Computed elastic constant C33, density of states near the Fermi level, shear modulus and longitudinal speed of sound across crystals of three elements

We calculate elastic constant C33, density of states near the Fermi level, shear modulus and longitudinal speed of sound for 7 crystals of three elements with PBEsol, using VASP 6.6.1, and list them below.

| crystal | C33 (GPa) | DOS within 0.2 eV of the Fermi level (states/eV per atom) | shear modulus (GPa) | longitudinal speed of sound (km/s) |
|---|---|---|---|---|
| InAgPt2 (P4/mmm) | 242.6 | 0.249 | 63.8 | 4.17 |
| SrCd2Bi2 (P-3m1) | 55.6 | 0.060 | 12.1 | 2.64 |
| SrPd2P2 (I4/mmm) | 203.2 | 0.366 | 56.9 | 5.27 |
| ZrTaSi2 (P4/mmm) | 361.6 | 0.535 | 59.1 | 5.38 |
| Ti3Cu2Mo (P-3m1) | 268.1 | 1.083 | 40.7 | 5.48 |
| Fe6CoPt (P4/mmm) | 284.7 | 0.638 | 90.2 | 5.69 |
| TaNbN (P3m1) | 448.1 | 0.373 | 130.5 | 6.09 |

As a rule, where the density of states near the Fermi level is higher, the longitudinal speed of sound is higher too. Compare Ti3Cu2Mo with TaNbN: the density of states near the Fermi level of Ti3Cu2Mo is higher at 1.083 states/eV per atom (against 0.373 states/eV per atom), but its longitudinal speed of sound of 5.48 km/s is lower than the 6.09 km/s of TaNbN. The density of states near the Fermi level ranges from 0.060 states/eV per atom for SrCd2Bi2 to 1.083 states/eV per atom for Ti3Cu2Mo.